For 11 crystals of four elements, the effective electron mass and band gap were computed with r2SCAN+rVV10. The program used was VASP 6.6.1. The table summarises the results. All structures had been relaxed beforehand, using PBEsol. The mean atomic mass is included for comparison. It is fixed by the formula and is not a computed result.

| crystal | electron mass (mₑ) | band gap (eV) | mean atomic mass (u) |
|---|---|---|---|
| LaScAl2O6 (Imm2) | 1.63 | 4.23 | 33.38 |
| NaAsPI (P4mm) | 0.29 | 0.96 | 63.95 |
| SnPb2TeS2 (C2/c) | 0.12 | 0.31 | 120.80 |
| ScInSi2O7 (C2/c) | 0.47 | 4.24 | 29.81 |
| BaSr2Sn3O9 (P4/mmm) | 0.22 | 1.96 | 54.18 |
| YScAl2N4 (Pmm2) | 0.37 | 1.20 | 30.48 |
| Li2MgC2O6 (R-3) | 1.74 | 5.13 | 14.38 |
| Mg2SiGeN4 (P2_1) | 0.31 | 4.02 | 25.67 |
| LaGdAs2O8 (I-4m2) | 0.48 | 4.37 | 47.83 |
| BaSn3Pb2O9 (P4/mmm) | 0.25 | 2.04 | 70.12 |
| BaSrZr2O6 (Imm2) | 0.66 | 4.06 | 50.34 |

In most cases, a crystal whose effective electron mass is larger also has a band gap that is larger. The tendency does not hold for every pair. Compare LaScAl2O6 and LaGdAs2O8: LaScAl2O6 has the larger effective electron mass (1.63 mₑ against 0.48 mₑ), while its band gap is smaller (4.23 eV against 4.37 eV). Averaged over the 3 crystals that contain tin, the effective electron mass comes to 0.20 mₑ, compared with 0.74 mₑ for the others.